# Computed volume per atom, formation energy and density, crystals that contain indium

Entries: 19 crystals that contain indium. Columns: volume per atom, formation energy and density, as calculated with PET-OMAD-S in UPET 0.3.1.

```
crystal         structure  volume per atom (Å³)  formation energy (eV/atom)  density (g/cm³)
InSb             wurtzite                34.602                       -0.07             5.68
Al5InSb5As             Cm                28.794                       -0.14             4.49
InSi          zinc blende                27.130                        0.49             4.37
Al2In2SbAs2P         Amm2                26.203                       -0.23             4.64
Al2InSbP2            P3m1                24.369                       -0.26             4.00
Al4GaIn2As7          Imm2                24.270                       -0.34             4.55
InCuTe2              C2/m                23.911                       -0.12             7.53
Ga4In2As3P3            Cm                23.085                       -0.28             4.95
Al3InAs2P2           Fmm2                22.764                       -0.42             3.72
Ga5InAs5N            P3m1                21.628                       -0.13             5.45
Ga3InP4               R3m                21.404                       -0.33             4.34
ScAl2InAs4         P4/mmm                19.892                       -0.40             5.36
AlInS3                R-3                19.433                       -0.83             4.07
GaIn5N6                Cm                14.798                       -0.09             6.81
YScInN3              I4mm                12.737                       -1.21             6.32
YSc2In3N6            C2/m                12.447                       -0.87             6.75
YScAl2In2N6            C2                11.266                       -0.92             6.16
Sc2Al3In2N7            Cm                10.429                       -1.00             5.67
GaInB2N4              R3m                 9.428                       -0.27             5.77
```

InSb has the largest volume per atom (34.602 Å³), GaInB2N4 the smallest (9.428 Å³). Where the volume per atom is larger, the formation energy is higher in most cases. Al4GaIn2As7 and GaIn5N6 run against this: Al4GaIn2As7 has the larger volume per atom (24.270 Å³ against 14.798 Å³), yet its formation energy is lower, -0.34 eV/atom against -0.09 eV/atom. Mean volume per atom: 13.248 Å³ for the 7 crystals that contain nitrogen, 24.655 Å³ for the rest.